**Crystals that contain aluminium, calculated formation energy, elastic constant C13, elastic constant C11 and Debye temperature**

Calculations with PET-OMat-S in UPET 0.3.1 were performed for 13 crystals that contain aluminium, and the resulting formation energy, elastic constant C13, elastic constant C11 and Debye temperature are collected in the table below.

```
crystal              formation energy (eV/atom)  C13 (GPa)  C11 (GPa)  elastic Debye temperature (K)
AlGaBi2 (R3m)                              0.08      17.95      68.27                            185
Al4Ga2SbAs5 (P3m1)                        -0.35      29.86     109.87                            331
MgAl4As4Se (R3m)                          -0.61      31.43     114.93                            352
Ti2AlCu (P4mm)                            -0.24     103.34     175.07                            442
AlGa2P2N (I-4m2)                          -0.34      67.74     185.64                            491
AlGa2PN2 (I-4m2)                          -0.58      98.41     244.15                            545
AlCoRu (I4mm)                             -0.26     154.50     252.90                            478
TiTaAlW (P4mm)                            -0.23     117.68     263.15                            353
Al4Co2AgRu (I4/mmm)                       -0.46     130.94     264.48                            482
TiCrAlC (P6_3mc)                          -0.48      85.65     274.87                            686
ScAlGa2N4 (P-4m2)                         -0.99     124.34     313.72                            595
Al5GaN6 (P-6m2)                           -1.16     123.04     343.45                            804
Al5Ga2N7 (R3m)                            -1.18      72.77     374.46                            805
```

In this set, the formation energy is highest for AlGaBi2 and lowest for Al5Ga2N7, with values of 0.08 eV/atom and -1.18 eV/atom. As a rule, the crystals with the higher formation energy are those with the lower Debye temperature. An exception is found in AlGa2P2N and MgAl4As4Se: AlGa2P2N has the higher formation energy of the two (-0.34 eV/atom against -0.61 eV/atom), yet its Debye temperature is higher than that of MgAl4As4Se (491 K against 352 K). Another deviation is observed for Ti2AlCu relative to Al4Ga2SbAs5. The formation energy of Ti2AlCu is higher (-0.24 eV/atom versus -0.35 eV/atom), whereas the Debye temperature of Ti2AlCu, at 442 K, is higher than that of Al4Ga2SbAs5, at 331 K. The 5 crystals that contain nitrogen have a mean formation energy of -0.85 eV/atom, the others one of -0.32 eV/atom.